Electron affinity, ionisation energy and minimum direct gap of single layers

Calculation setup: MS2, code GPAW. The table gives electron affinity, ionisation energy and minimum direct gap for 8 single layers. All calculations use structures relaxed previously with r2SCAN.

| crystal | electron affinity (eV) | ionisation energy (eV) | minimum direct gap (eV) |
|---|---|---|---|
| ZnI2 | 4.013 | 6.32 | 2.599 |
| MoSeS | 4.284 | 5.79 | 1.509 |
| WMoSe4 | 3.946 | 5.41 | 1.459 |
| CaH2O2 | 0.945 | 5.13 | 4.188 |
| WSeS | 3.866 | 5.53 | 1.668 |
| CdI2 | 3.761 | 6.59 | 3.016 |
| SnO | 2.571 | 5.76 | 3.411 |
| ZnH2O2 | 1.353 | 3.93 | 2.582 |

There is an inverse tendency between electron affinity and minimum direct gap. Where the electron affinity is larger, the minimum direct gap is mostly smaller. ZnI2 goes against this: its electron affinity is larger than that of WSeS (4.013 eV against 3.866 eV), yet its minimum direct gap is larger (2.599 eV against 1.668 eV). CdI2 and ZnH2O2 are another exception: CdI2 has the larger electron affinity (3.761 eV against 1.353 eV), yet its minimum direct gap is larger (3.016 eV against 2.582 eV). Minimum direct gap ranges from 1.459 eV for WMoSe4 to 4.188 eV for CaH2O2.